**Density and volume per atom for a set of crystals of two elements**

Given below are density and volume per atom of 11 crystals of two elements, as calculated with PBE using the unnamed plane-wave code. The mean atomic mass is given by the chemical formula alone and was not calculated.

| crystal | density (g/cm³) | volume per atom (Å³) | mean atomic mass (u) |
|---|---|---|---|
| CsH6 (P6/mmm) | 1.28 | 25.7 | 19.9 |
| Ca8H (Pm) | 1.63 | 36.5 | 35.7 |
| B2N (P6/mmm) | 2.06 | 9.6 | 11.9 |
| Y4N (Pm-3m) | 4.97 | 24.7 | 73.9 |
| CdTe4 (Pm-3m) | 5.29 | 39.1 | 124.6 |
| AlNi (Cmmm) | 5.87 | 12.1 | 42.8 |
| V2Cd (P6_3/mmc) | 7.11 | 16.7 | 71.4 |
| RhN (zinc blende) | 7.98 | 12.2 | 58.5 |
| Cu6Ru (Fm-3m) | 8.39 | 13.6 | 68.9 |
| AgW2 (R-3m) | 14.77 | 17.8 | 158.5 |
| HfPt2 (Imma) | 16.88 | 18.6 | 189.6 |

A higher mean atomic mass mostly goes with a higher density here. Against this trend, the density of Y4N (4.97 g/cm³) is lower than that of RhN (7.98 g/cm³), even though the mean atomic mass of Y4N (73.9 u) is higher than that of RhN (58.5 u).

Y4N has the heavier atoms but is still less dense than RhN. Its atoms take up more room (24.7 Å³ against 12.2 Å³ per atom), and density is mean atomic mass over volume per atom. That explains the difference. Of all entries, HfPt2 has the highest density (16.88 g/cm³) and CsH6 the lowest (1.28 g/cm³).